GPAW 26.7.0 was used with PBE for all entries. The table holds substitution energy and change in volume per atom. It covers 10 point defects in crystals that contain antimony.

```json
[
  {"crystal": "GaSb", "crystal structure": "zinc blende", "defect": "Se-doped, cell of 32 atoms", "substitution energy (eV)": -0.095, "change in volume (%)": -0.03},
  {"crystal": "Ga2SbAs", "crystal structure": "Pmm2", "defect": "Sn-doped, cell of 24 atoms", "substitution energy (eV)": 1.090, "change in volume (%)": 1.92},
  {"crystal": "LiZnSb", "crystal structure": "Pmmn", "defect": "Sr-doped, +0.5% biaxial strain in the (100) plane, cell of 24 atoms", "substitution energy (eV)": -0.379, "change in volume (%)": 4.83},
  {"crystal": "GaInSbAs", "crystal structure": "P3m1", "defect": "Sn-doped, cell of 36 atoms", "substitution energy (eV)": 0.727, "change in volume (%)": -0.02},
  {"crystal": "Al3Sb2As", "crystal structure": "P3m1", "defect": "Hg-doped, cell of 24 atoms", "substitution energy (eV)": 1.160, "change in volume (%)": 1.08},
  {"crystal": "NbFeSb", "crystal structure": "half-Heusler", "defect": "W-doped, cell of 24 atoms", "substitution energy (eV)": 1.880, "change in volume (%)": -0.39},
  {"crystal": "AlGa4InSb6", "crystal structure": "P3m1", "defect": "Zn-doped, cell of 36 atoms", "substitution energy (eV)": 0.396, "change in volume (%)": -0.44},
  {"crystal": "Ga4BiSb3", "crystal structure": "P-4m2", "defect": "Zn-doped, cell of 32 atoms", "substitution energy (eV)": 0.255, "change in volume (%)": -0.39},
  {"crystal": "AlGa3Sb4", "crystal structure": "Pm", "defect": "Ge-doped, cell of 32 atoms", "substitution energy (eV)": 0.895, "change in volume (%)": 0.62},
  {"crystal": "GaInSb2", "crystal structure": "R3m", "defect": "Hg-doped, cell of 28 atoms", "substitution energy (eV)": 0.667, "change in volume (%)": -0.38}
]
```

The change in volume per atom and the substitution energy show no clear relation in this table.

Two conventions apply. The defects are neutral. Atoms are exchanged with the pure elements.